**Calculated band gap, reflectance at 589 nm and extinction coefficient at 589 nm for crystals that contain calcium**

The table lists 17 crystals that contain calcium with their band gap, reflectance at 589 nm and extinction coefficient at 589 nm. We calculated these values with r2SCAN, using VASP. The mean atomic mass column requires no calculation. The formula alone determines it.

```
crystal         structure  band gap (eV)  mean atomic mass (u)  reflectance at 589 nm (%)  extinction coefficient at 589 nm
CaMg2PN            P4/mmm            0.6                 26.73                      28.61                              0.55
CaAgAuSiS4             C2            1.1                 62.66                      21.23                              0.03
CaMoO3             I4/mcm            0.0                 36.80                      72.81                              1.48
SrCaZr2O6          P4/mmm            3.9                 40.61                      12.57                              0.00
Ca12SiSn3O4         Im-3m            0.2                 46.46                      28.18                              0.85
CaWO4              I4_1/a            4.5                 47.99                      12.91                              0.00
CaHF               P4/nmm            3.1                 20.03                       6.95                              0.00
CaAg2SiS4            I222            0.9                 51.52                      21.54                              0.03
Ca12Si3SnO4         Im-3m            0.2                 37.39                      27.71                              0.81
Ca3SnO              Pm-3m            0.2                 50.99                      28.18                              0.87
Ca2GeO4            I4/mmm            3.9                 30.97                      10.26                              0.00
SrCaTi2O6          P4/mmm            2.3                 31.94                      18.69                              0.00
CaHF                P-43m            4.2                 20.03                       6.93                              0.00
CaHF         half-Heusler            5.1                 20.03                       6.38                              0.00
SrCaRu2O6          P4/mmm            0.0                 42.58                       9.07                              0.22
CaW2O6              P-31m            0.0                 55.97                       7.06                              0.01
Ca4H3F5             P-43m            5.4                 21.53                       5.72                              0.00
```

A higher extinction coefficient at 589 nm usually goes with a higher reflectance at 589 nm in this set. Compare CaW2O6 with SrCaTi2O6. The extinction coefficient at 589 nm is higher for CaW2O6 (0.01 against 0.00). The reflectance at 589 nm is lower for CaW2O6 (7.06 % against 18.69 %).

SrCaRu2O6 and CaWO4 form one more exception. The higher extinction coefficient at 589 nm belongs to SrCaRu2O6 (0.22, compared with 0.00 for CaWO4). The reflectance at 589 nm of SrCaRu2O6, at 9.07 %, is lower than the 12.91 % found for CaWO4. We separate the 4 crystals that contain fluorine from the rest. Their mean reflectance at 589 nm is 6.50 %, against 22.99 % for the others.